Crystals of two elements: band gaps

For 15 crystals of two elements, the table gives the band gaps as obtained from HSE06 calculations carried out with the unnamed code. No calculation enters the mean atomic mass. It follows from the formula of each crystal.

| crystal | structure | mean atomic mass (u) | band gap (eV) |
|---|---|---|---|
| TiSe2 | CdI2 type | 69 | 0.00 |
| AgF | CsCl type | 63 | 1.39 |
| LiH | CsCl type | 4 | 1.41 |
| GaP | R-3m | 50 | 1.44 |
| InSe | C2/m | 97 | 1.89 |
| Be2C | antifluorite | 10 | 1.92 |
| LaP | zinc blende | 85 | 2.11 |
| AlP | zinc blende | 29 | 2.28 |
| SnS | Aem2 | 75 | 2.41 |
| BaS3 | P-42_1m | 58 | 2.48 |
| AlP | wurtzite | 29 | 2.66 |
| TeO2 | Pbca | 53 | 3.60 |
| TlF | Pbcm | 112 | 4.17 |
| NaH | NiAs type | 12 | 4.50 |
| LiC | Immm | 9 | 4.75 |

No clear trend links the mean atomic mass to the band gap among the entries listed. The largest band gap in the table belongs to LiC (4.75 eV), the smallest to TiSe2 (0.00 eV).